Mean nearest-neighbour distance and band gap of single layers that contain tellurium

Calculated values of mean nearest-neighbour distance and band gap are reported here for 12 single layers that contain tellurium. They were obtained with CP2K 2026.2 at the PBE+D3 level.

```
crystal      mean nearest-neighbour distance (Å)  band gap (eV)
InBi3Te4SeS                                2.938          0.703
LaTe3                                      3.204          0.000
Bi3SbTe6                                   3.088          0.774
In2TeSe                                    2.770          1.153
Bi2Te3                                     3.124          0.973
Sb4Te3Se2S                                 2.920          0.638
GaInTe2                                    2.665          1.411
Bi3SbTe4SeS                                2.982          0.850
CuTe                                       2.617          0.000
GaInTeSe                                   2.652          0.485
Bi3AsTe4SeS                                2.905          0.787
Sb2Te2S                                    2.935          0.822
```

Within this set, the mean nearest-neighbour distance shows no systematic dependence on the band gap.